# Crystals that contain mercury: density, formation energy and mean nearest-neighbour distance

The density, formation energy and mean nearest-neighbour distance in this table were calculated for 9 crystals that contain mercury with PBEsol. The calculations were run in the unnamed code. Unlike the other columns, the mean atomic mass comes from the formula alone and not from the calculations.

```
crystal              density (g/cm³)  formation energy (eV/atom)  mean atomic mass (u)  mean nearest-neighbour distance (Å)
BaHgS2 (R-3m)                    4.4                      -1.148                100.51                                 2.51
Mg2Cd2HgTe2Se3 (P1)              5.4                      -0.634                 96.61                                 2.64
Mg2Cd2HgTe5 (C2)                 5.4                      -0.506                111.20                                 2.79
Cd7HgTe2Se6 (Amm2)               6.0                      -0.468                107.28                                 2.66
Zn2CdHgTe2Se2 (Pm)               6.3                      -0.412                107.11                                 2.54
In2HgTe4 (Aem2)                  6.5                      -0.249                134.38                                 2.80
MnHg2S3 (I-4m2)                  6.6                      -0.303                 92.05                                 2.44
Hg5Se2S3 (R3m)                   7.8                      -0.195                125.71                                 2.56
TiHgPt2 (Heusler)               16.3                      -0.471                159.65                                 2.76
```

As a rule, though with some exceptions, the crystals with the higher mean atomic masses also have the larger mean nearest-neighbour distances. For Zn2CdHgTe2Se2 (mean atomic mass 107.11 u, mean nearest-neighbour distance 2.54 Å) and Mg2Cd2HgTe2Se3 (mean atomic mass 96.61 u, mean nearest-neighbour distance 2.64 Å), the tendency fails: the higher mean atomic mass belongs to Zn2CdHgTe2Se2, yet its mean nearest-neighbour distance is smaller.